The following table summarizes the minimum optical phonon frequency, Young's modulus and elastic constant C33 of 9 crystals that contain molybdenum, as calculated with UPET 0.3.1 at the PET-MAD-S 1.6+D3(BJ) level.

<table>
<tr><th>crystal</th><th>structure</th><th>min. optical phonon at Γ (cm⁻¹)</th><th>Young's modulus (GPa)</th><th>C33 (GPa)</th></tr>
<tr><td>ZnMoN2</td><td>P6_3/mmc</td><td>78.3</td><td>353.3</td><td>505</td></tr>
<tr><td>Na2ZrMoO6</td><td>R3</td><td>93.9</td><td>150.3</td><td>187</td></tr>
<tr><td>MoPBr</td><td>P6_3mc</td><td>26.4</td><td>81.6</td><td>69</td></tr>
<tr><td>Mo4Te3Se5</td><td>P3m1</td><td>12.6</td><td>71.9</td><td>45</td></tr>
<tr><td>V2MoSiO10</td><td>P-4</td><td>119.1</td><td>90.9</td><td>44</td></tr>
<tr><td>MoSe2</td><td>R3m</td><td>159.9</td><td>79.9</td><td>40</td></tr>
<tr><td>W2Mo2TeSe7</td><td>P3m1</td><td>10.5</td><td>66.6</td><td>40</td></tr>
<tr><td>WMoTe4</td><td>P-6m2</td><td>14.6</td><td>52.5</td><td>39</td></tr>
<tr><td>MoTeSe</td><td>P-6m2</td><td>21.3</td><td>69.7</td><td>39</td></tr>
</table>

A tendency for the Young's modulus to be higher in crystals whose elastic constant C33 is higher can be seen in the table. This tendency does not hold for MoPBr and V2MoSiO10. Although MoPBr has the higher elastic constant C33 of the two (69 GPa against 44 GPa), its Young's modulus, 81.6 GPa, is lower than that of V2MoSiO10, 90.9 GPa. The lowest Young's modulus is obtained for WMoTe4, with 52.5 GPa, and the highest for ZnMoN2, with 353.3 GPa.